## Table of volume per atom and formation energy for crystals of space group Amm2

For 8 crystals of space group Amm2 I ran r2SCAN calculations in VASP to get the volume per atom and formation energy. The values are in the table. The mean atomic mass is fixed by the formula, so it is not part of the calculated results.

| crystal | mean atomic mass (u) | volume per atom (Å³) | formation energy (eV/atom) |
|---|---|---|---|
| Zr2HfTiO8 | 44.7 | 10.882 | −3.6375 |
| NbV2CN2 | 39.1 | 10.009 | −0.8504 |
| Ni8Si6GeSn | 51.8 | 12.236 | −0.2861 |
| Cd4Te3Se | 113.9 | 33.610 | −0.5964 |
| ZrSi3Ge2C2 | 43.1 | 16.493 | 0.1580 |
| Zr2HfVO8 | 45.0 | 10.845 | −3.4218 |
| AlGa3Sb3As | 84.5 | 27.553 | −0.2581 |
| Hf3Ti3Si4 | 79.1 | 16.523 | −0.7867 |

The volume per atom and the mean atomic mass tend to rise together in this table, although a few rows break the pattern. ZrSi3Ge2C2 and Zr2HfVO8 do not fit the trend: volume per atom 16.493 Å³ against 10.845 Å³, yet mean atomic mass 43.1 u against 45.0 u, so the mean atomic mass of ZrSi3Ge2C2 is lower.